## Crystals of space group C2/m: shear modulus, bulk modulus, Debye temperature and mean nearest-neighbour distance

This entry records calculated shear modulus, bulk modulus, Debye temperature and mean nearest-neighbour distance for 8 crystals of space group C2/m. All values were obtained with MACE-MPA-0 as implemented in MACE.

```
crystal	shear modulus (GPa)	bulk modulus (GPa)	elastic Debye temperature (K)	mean nearest-neighbour distance (Å)
CdPb3Se4	18.1	44.67	168	2.9784
MnCdTe2	18.6	46.78	188	2.9408
CsNdNi4As4	20.2	56.08	213	2.5290
Ba4TaGaO8	48.9	96.95	352	2.2246
Ga2In2GeO8	55.6	132.90	446	1.9022
Ta2Nb3As5	48.9	135.73	293	2.5873
PdPt3Si8	59.6	165.57	365	2.4002
NbVNi6	98.1	214.11	491	2.5317
```

A higher bulk modulus generally goes together with a higher shear modulus in this table. The tendency does not hold for Ta2Nb3As5 and Ga2In2GeO8. Although the bulk modulus of Ta2Nb3As5 is higher (135.73 GPa, compared with 132.90 GPa), its shear modulus of 48.9 GPa is lower than the 55.6 GPa of Ga2In2GeO8. NbVNi6 shows the highest bulk modulus, 214.11 GPa, whereas CdPb3Se4 shows the lowest, 44.67 GPa.